Table of change in volume per atom and distance to the site's neighbours for point defects in crystals that contain nickel

Below are 11 point defects in crystals that contain nickel with their change in volume per atom and distance to the site's neighbours. The values come from calculations with EAM, run in LAMMPS 22 Jul 2025.

| crystal | crystal structure | defect | change in volume (%) | mean distance to neighbours (Å) |
|---|---|---|---|---|
| Fe2CoNi2 | I4/mmm | Ag-doped, cell of 25 atoms | 2.917 | 2.603 |
| Ni7Pt | C2/m | 7.14% Pd | 2.694 | 2.561 |
| Co3Ni2Pt2 | I4/mmm | 25% Ag | 1.702 | 2.643 |
| FeNi3 | Cu3Au type | 25% Mo | 1.647 | 2.544 |
| FeNi | P4/mmm | 12.5% Cu | 0.752 | 2.539 |
| Fe2Co2Ni7Pt | Pmm2 | 14.3% Cu | 0.524 | 2.535 |
| Fe7Ni | Im-3m | Cu-doped, cell of 32 atoms | 0.379 | 2.495 |
| Ti3Ni4 | R-3 | Cu-doped, cell of 28 atoms | 0.298 | 2.740 |
| FeNi4 | I4/m | Pt-doped, cell of 30 atoms | 0.292 | 2.526 |
| Ni | hcp | 4.17% Pt | 0.273 | 2.522 |
| ZrNi2 | cubic Laves | 6.25% Fe | 0.177 | 2.423 |

The largest value of the distance to the site's neighbours is 2.740 Å, for Cu-doped Ti3Ni4. The smallest is 2.423 Å, for ZrNi2 with 6.25% Fe. Crystals with a larger change in volume per atom mostly have a larger distance to the site's neighbours. FeNi3 with 25% Mo is an exception. Its change in volume per atom is larger than that of Cu-doped Ti3Ni4 (1.647 % against 0.298 %). But its distance to the site's neighbours is smaller: 2.544 Å against 2.740 Å. A further exception is Cu-doped Fe7Ni compared with Pt-doped FeNi4. The change in volume per atom of Cu-doped Fe7Ni is larger, 0.379 % compared with 0.292 %. Yet its distance to the site's neighbours, 2.495 Å, is smaller than the 2.526 Å of Pt-doped FeNi4.